Below are the minimum optical phonon frequency, maximum zone-centre phonon frequency without LO shift and lattice parameter a for 8 crystals with the rutile structure, calculated with CHGNet 0.3.0 as implemented in the chgnet package. The mean atomic mass in the table is not a calculated result but follows directly from the formula.

| crystal | min. optical phonon at Γ (cm⁻¹) | max. phonon at Γ, no LO shift (cm⁻¹) | a (Å) | mean atomic mass (u) |
|---|---|---|---|---|
| SiO2 | 193 | 875.35 | 4.23 | 20.03 |
| GeO2 | 148 | 766.34 | 4.48 | 34.88 |
| TiO2 | -110 | 796.79 | 4.65 | 26.62 |
| MgF2 | 88 | 458.55 | 4.69 | 20.77 |
| SnO2 | 97 | 661.25 | 4.83 | 50.24 |
| HfO2 | 83 | 762.77 | 4.87 | 70.16 |
| TiS2 | -156 | 382.31 | 5.83 | 37.33 |
| TiSe2 | -78 | 218.22 | 6.17 | 68.60 |

Of all the entries, TiSe2 shows the largest lattice parameter a (6.17 Å) and SiO2 the smallest (4.23 Å). Crystals with a larger lattice parameter a tend to have a lower maximum zone-centre phonon frequency without LO shift, though the trend is not strict. This does not hold for HfO2 and MgF2: the lattice parameter a of HfO2 is larger (4.87 Å compared with 4.69 Å), but its maximum zone-centre phonon frequency without LO shift is higher, 762.77 cm⁻¹ against 458.55 cm⁻¹. Along TiO2 4.65 Å, TiS2 5.83 Å, TiSe2 6.17 Å, where a single element is replaced by the next one down its group, the lattice parameter a grows steadily. As for the phonon table, the negative frequencies are imaginary ones written with a minus sign. Their presence means this form of the structure is not stable.